For 10 point defects in crystals that contain oxygen, the maximum shift of a host atom and outward shift of the neighbours listed here were calculated with SevenNet-l3i5, using SevenNet.

```
crystal    crystal structure                                               defect  max. shift of a host atom (Å)  mean outward shift of neighbours (Å)
ZrHf3O8                 P2/m    Zr-on-Hf antisite (site 1 of 2), cell of 24 atoms                           0.03                                  0.02
Mg3ZnO4                 R-3m    Zn-on-Mg antisite (site 2 of 2), cell of 32 atoms                           0.03                                  0.03
Zr2HfTiO8                I-4    Hf-on-Zr antisite (4-fold site), cell of 24 atoms                           0.03                                 -0.03
HfTiO4                  P2_1                  Hf-on-Ti antisite, cell of 24 atoms                           0.16                                  0.06
MgZn4O5                  R3m            O vacancy (site 3 of 5), cell of 29 atoms                           0.20                                 -0.15
Al4SiO8                 C2/m           O vacancy (next to 3 Al), cell of 25 atoms                           0.20                                 -0.06
SiGeO4                P2_1/c  O vacancy (next to 1 Ge and 2 Si), cell of 35 atoms                           0.21                                  0.02
Ir2RuWO8                Cmmm                         Ir vacancy, cell of 23 atoms                           0.21                                  0.13
GeSn3O8                  R-3                         Sn vacancy, cell of 23 atoms                           0.26                                  0.16
YTaO4                   P2/c                   Ta-on-Y antisite, cell of 24 atoms                           0.36                                 -0.08
```

The outward shift of the neighbours ranges from -0.15 Å for the O vacancy in MgZn4O5 to 0.16 Å for the Sn vacancy in GeSn3O8. No clear connection between the maximum shift of a host atom and the outward shift of the neighbours appears in these data.